# Computed Poisson's ratio, shear modulus and mean nearest-neighbour distance for a set of crystals of the CsCl type

The following table reports calculated Poisson's ratio, shear modulus and mean nearest-neighbour distance for 8 crystals of the CsCl type. The calculations were made with RPBE, and SIESTA was used throughout.

| crystal | Poisson's ratio | shear modulus (GPa) | mean nearest-neighbour distance (Å) |
|---|---|---|---|
| AlCo | 0.2402 | 104.75 | 2.49 |
| FeCo | 0.2751 | 86.57 | 2.49 |
| AlRu | 0.2699 | 104.98 | 2.62 |
| AlIr | 0.3218 | 91.89 | 2.62 |
| ScPt | 0.3459 | 46.36 | 2.88 |
| ScAl | 0.2702 | 39.87 | 2.95 |
| ScAg | 0.3072 | 34.91 | 3.01 |
| ScCd | 0.2753 | 33.93 | 3.10 |

In general, a larger mean nearest-neighbour distance is accompanied by a lower shear modulus, though the relation is not strict. The tendency does not hold for AlRu and FeCo. With a mean nearest-neighbour distance of 2.62 Å, AlRu lies above FeCo at 2.49 Å, yet the shear modulus of AlRu is higher, with 104.98 GPa against 86.57 GPa.